# Films that contain tin: calculated minimum direct gap and ionisation energy

We calculated minimum direct gap and ionisation energy for 7 films that contain tin. The method was PW91, and the program was SIESTA 5.4.2. The crystal structures were relaxed beforehand with PBE.

| crystal | crystal structure | film | minimum direct gap (eV) | ionisation energy (eV) |
|---|---|---|---|---|
| CaMg2Sn2S5(100) | I4/mmm | 4.0 Å | 2.26 | 4.994 |
| Sn4PbTe2S3(11-20) | R3m | 8.6 Å | 1.01 | 4.489 |
| Ge2SnTe2Se(010) | Cm | 6.3 Å | 0.98 | 4.859 |
| Si4GeSn(010) | Imm2 | 8.1 Å, H-capped | 0.92 | 4.541 |
| Mg2SiSnN4(100) | I-4 | 4.7 Å | 0.87 | 4.275 |
| Si3Ge4Sn2C(010) | Cm | 3.9 Å | 0.81 | 4.849 |
| GeSnO4(010) | Cmmm | 13.3 Å | 0.73 | 7.386 |

The ionisation energy and the minimum direct gap show no clear relation in this table. GeSnO4(010) has the highest ionisation energy in the table, at 7.386 eV. Mg2SiSnN4(100) has the lowest, at 4.275 eV.